**Table of net spin moment per atom and density of states near the Fermi level for crystals of four elements**

I calculated the net spin moment per atom and density of states near the Fermi level for 8 crystals of four elements with WC, using GPAW, and list the results below. I took the structures from an earlier relaxation at the PBEsol level. The mean atomic mass is not a calculated result but follows directly from the formula.

| crystal | net moment per atom (μB) | mean atomic mass (u) | DOS within 0.2 eV of the Fermi level (states/eV per atom) |
|---|---|---|---|
| MgVPBr (Pmm2) | 0.7 | 46.5 | 0.7 |
| CoNiPt4Ru2 (R-3m) | 0.4 | 137.5 | 1.5 |
| Sr2CoWO6 (Fm-3m) | 0.3 | 51.4 | 0.4 |
| Al3CoPtRu (P4mm) | 0.0 | 72.7 | 0.3 |
| ScTi2FeO6 (R3) | 0.3 | 29.3 | 0.4 |
| Ba2RuSnO6 (Fm-3m) | 0.2 | 59.0 | 0.5 |
| Ta2Nb2CrN5 (P-6m2) | 0.0 | 67.0 | 0.3 |
| MnFeNi3Pt3 (P-4m2) | 1.2 | 109.0 | 0.8 |

On the whole, the net spin moment per atom rises with the density of states near the Fermi level, though not for every pair. Ba2RuSnO6 and Sr2CoWO6 go against this: Ba2RuSnO6 has the higher density of states near the Fermi level of the two (0.5 states/eV per atom against 0.4 states/eV per atom), yet its net spin moment per atom is smaller (0.2 μB against 0.3 μB).